For 12 crystals that contain barium, band gap, formation energy and mean nearest-neighbour distance were calculated with WC, using SIESTA. The results are collected below.

| crystal | structure | band gap (eV) | formation energy (eV/atom) | mean nearest-neighbour distance (Å) |
|---|---|---|---|---|
| BaCaZr2O6 | Amm2 | 3.24 | −3.4479 | 2.16 |
| BaSnTeS | Pmm2 | 0.00 | −1.1050 | 2.91 |
| BaTiS3 | P4mm | 0.00 | −1.9238 | 2.54 |
| BaAg2Se2 | I4/mmm | 0.71 | −0.9612 | 2.89 |
| BaMoO4 | I4_1/a | 3.86 | −2.7514 | 1.94 |
| Ba2NaReO6 | Fm-3m | 1.87 | −2.4949 | 2.13 |
| BaCa | CsCl type | 0.00 | 0.0165 | 3.94 |
| BaLi2Se2 | I4/mmm | 1.61 | −1.6798 | 2.74 |
| BaZrB2O6 | R-3 | 4.28 | −3.0513 | 1.59 |
| BaCu2O2 | I4_1/amd | 1.44 | −1.4145 | 1.99 |
| Ba2ZrS4 | I4/mmm | 0.39 | −2.1380 | 2.66 |
| BaTiB2O6 | R-3 | 2.56 | −2.9418 | 1.58 |

A higher formation energy tends to come with a smaller band gap. BaAg2Se2 and BaTiS3 go against this. BaAg2Se2 has the higher formation energy (−0.9612 eV/atom against −1.9238 eV/atom), yet its band gap, 0.71 eV, is larger than that of BaTiS3, 0.00 eV. A further case is BaLi2Se2 against Ba2ZrS4. Although BaLi2Se2 has the higher formation energy (−1.6798 eV/atom versus −2.1380 eV/atom), its band gap is larger, at 1.61 eV compared with 0.39 eV for Ba2ZrS4. Crystals that contain oxygen, 6 in number, average −2.6836 eV/atom in formation energy, compared with −1.2985 eV/atom for the rest.

As is usual for WC, the calculated band gaps are likely smaller than measured ones.